We calculated the electron affinity and band gap of 8 films that contain gallium with WC, running SIESTA, and the values are set out in the table below. The calculations started from structures that had already been relaxed with PBE.

```
crystal          crystal structure    film  electron affinity (eV)  band gap (eV)
AlGaO3(0001)                   R-3  17.9 Å                    3.09          3.536
AlGa2N3(11-20)                P3m1   4.8 Å                    4.09          1.285
Al2Ga3P5(11-20)                R3m   7.8 Å                    4.13          1.248
GaAlP2(11-20)                  R3m   5.8 Å                    4.97          0.452
Al2Ga2AsP3(010)                 Cm   7.8 Å                    3.80          1.662
YAlGaN3(100)                  P2_1  15.3 Å                    1.37          2.273
GaBP2(11-20)                  P3m1   7.1 Å                    4.20          0.949
AlGaInP3(010)                   Cm   8.0 Å                    3.96          1.372
```

As a tendency, the band gap decreased across the table as the electron affinity increased. An exception was found in AlGaO3(0001) and YAlGaN3(100). Although the electron affinity was larger for AlGaO3(0001) (3.09 eV) than for YAlGaN3(100) (1.37 eV), the band gap of AlGaO3(0001) was larger: 3.536 eV against 2.273 eV.